Each row holds one of 7 crystals of space group Fmmm that contain indium, with its lattice parameter c, bulk modulus, lattice parameter b and shear modulus as calculated by PET-OMat-S in UPET 0.3.1.

| crystal | c (Å) | bulk modulus (GPa) | b (Å) | shear modulus (GPa) |
|---|---|---|---|---|
| Al5GaIn2 | 13.1633 | 48.41 | 8.074 | 9.66 |
| Mn2Al3InCo2 | 8.5466 | 127.62 | 8.491 | 62.09 |
| YScIn2N4 | 13.2124 | 159.63 | 9.545 | 90.89 |
| MnAlIn | 9.3163 | 85.75 | 8.572 | 51.32 |
| ScAlIn2N4 | 12.9102 | 175.81 | 9.077 | 107.34 |
| Sc2AlInN4 | 12.6339 | 196.94 | 9.014 | 121.79 |
| InTlAsCl | 12.2002 | 20.75 | 10.957 | 8.17 |

InTlAsCl has the largest lattice parameter b in the table, at 10.957 Å, and Al5GaIn2 has the smallest, at 8.074 Å. We see no clear link between the lattice parameter c and the lattice parameter b across this table.